A table of band gap, mean nearest-neighbour distance and density for crystals that contain barium

We calculated the band gap, mean nearest-neighbour distance and density of 10 crystals that contain barium with PBE. The calculations used GPAW 26.7.0. The table gives the results. The mean atomic mass comes from the chemical formula, not from the calculations.

| crystal | structure | band gap (eV) | mean nearest-neighbour distance (Å) | density (g/cm³) | mean atomic mass (u) |
|---|---|---|---|---|---|
| BaSnO2F2 | R3m | 1.43 | 2.23 | 5.94 | 54 |
| BaHCl | P4/nmm | 3.49 | 2.87 | 4.04 | 58 |
| BaMgBO3F | P-6 | 4.22 | 1.77 | 4.09 | 34 |
| KBa2AsBr2 | P-6m2 | 1.09 | 3.33 | 3.85 | 91 |
| BaRh2P2 | I4/mmm | 0.00 | 2.58 | 6.63 | 81 |
| BaCdFeH6 | F-43m | 1.53 | 1.83 | 5.14 | 35 |
| Ba2ZrHfS6 | P4/mmm | 0.59 | 2.72 | 4.81 | 74 |
| Ba2AgSb | Heusler | 0.23 | 3.62 | 5.71 | 126 |
| BaAl4PbTe8 | P422 | 1.54 | 2.78 | 5.06 | 105 |
| BaTi2SnS6 | P4/mmm | 0.00 | 2.58 | 4.11 | 54 |

The largest mean nearest-neighbour distance in the table belongs to Ba2AgSb (3.62 Å). The smallest mean nearest-neighbour distance belongs to BaMgBO3F (1.77 Å). Crystals with a larger mean nearest-neighbour distance tend to have a higher mean atomic mass. BaHCl and BaRh2P2 go against this trend. The mean nearest-neighbour distance of BaHCl is larger (2.87 Å against 2.58 Å). Yet its mean atomic mass is lower: 58 u against 81 u. PBE band gaps are usually lower than experimental ones.